Crystals of three elements: calculated extinction coefficient at 589 nm, reflectance at 589 nm, refractive index at 193 nm and formation energy

The table lists the extinction coefficient at 589 nm, reflectance at 589 nm, refractive index at 193 nm and formation energy of 6 crystals of three elements, calculated with r2SCAN+rVV10 in VASP.

| crystal | extinction coefficient at 589 nm | reflectance at 589 nm (%) | refractive index at 193 nm | formation energy (eV/atom) |
|---|---|---|---|---|
| ZnGeSe (P3m1) | 4.738 | 68.9 | 1.0 | -0.030 |
| Al2PN (Amm2) | 0.327 | 25.4 | 2.3 | -0.591 |
| SiPb5O8 (P-1) | 0.000 | 21.1 | 1.8 | -1.575 |
| Mn3TeO6 (R-3) | 0.107 | 13.2 | 2.5 | -1.793 |
| Mn3MoO6 (R-3) | 0.582 | 10.4 | 2.1 | -2.107 |
| CsCdF3 (cubic perovskite) | 0.000 | 5.3 | 1.9 | -2.778 |

Every crystal holds the same rank in reflectance at 589 nm as in formation energy.